Using the unnamed code with r2SCAN, volume per atom, band gap and density were computed for 12 crystals of space group P-43m that contain phosphorus, and these values make up the table below. Only the mean atomic mass was obtained without calculation, simply from the formula.

| crystal | volume per atom (Å³) | band gap (eV) | density (g/cm³) | mean atomic mass (u) |
|---|---|---|---|---|
| Cd4Cu4AsP3 | 18.3 | 0.00 | 6.6 | 73 |
| B4Sb3P | 16.3 | 0.94 | 5.6 | 55 |
| Ga4Sb3P | 26.5 | 0.22 | 5.3 | 84 |
| GaIn3P4 | 24.3 | 1.22 | 4.6 | 67 |
| Ga3InP4 | 21.6 | 1.60 | 4.3 | 56 |
| B4SbP3 | 13.1 | 1.07 | 4.1 | 32 |
| Y4P2Te3 | 37.1 | 0.33 | 4.0 | 89 |
| Al4Sb3P | 27.0 | 1.21 | 3.9 | 63 |
| NaSrIn3P4 | 27.7 | 0.64 | 3.9 | 64 |
| Al3GaP4 | 20.5 | 1.95 | 2.8 | 34 |
| AlB3P4 | 13.9 | 1.19 | 2.7 | 23 |
| Al3BP4 | 18.1 | 1.31 | 2.5 | 27 |

Reading down the column, Y4P2Te3 has the largest volume per atom, 37.1 Å³, and B4SbP3 the smallest, 13.1 Å³. If the rows are compared pairwise, the one with the higher mean atomic mass usually also has the larger volume per atom. Against the tendency, Cd4Cu4AsP3 combines a higher mean atomic mass than Al4Sb3P (73 u against 63 u) with a volume per atom that is smaller (18.3 Å³ against 27.0 Å³). We find a further exception in Ga4Sb3P and NaSrIn3P4. Although Ga4Sb3P has the higher mean atomic mass of the two, 84 u compared with 64 u, its volume per atom (26.5 Å³) is smaller than that of NaSrIn3P4 (27.7 Å³). Along B4Sb3P 16.3 Å³, Al4Sb3P 27.0 Å³, Ga4Sb3P 26.5 Å³, where one element moves down its group, the volume per atom does not change steadily in one direction. If only the 4 crystals that contain boron are taken, the mean volume per atom is 15.4 Å³. Without them it is 25.4 Å³.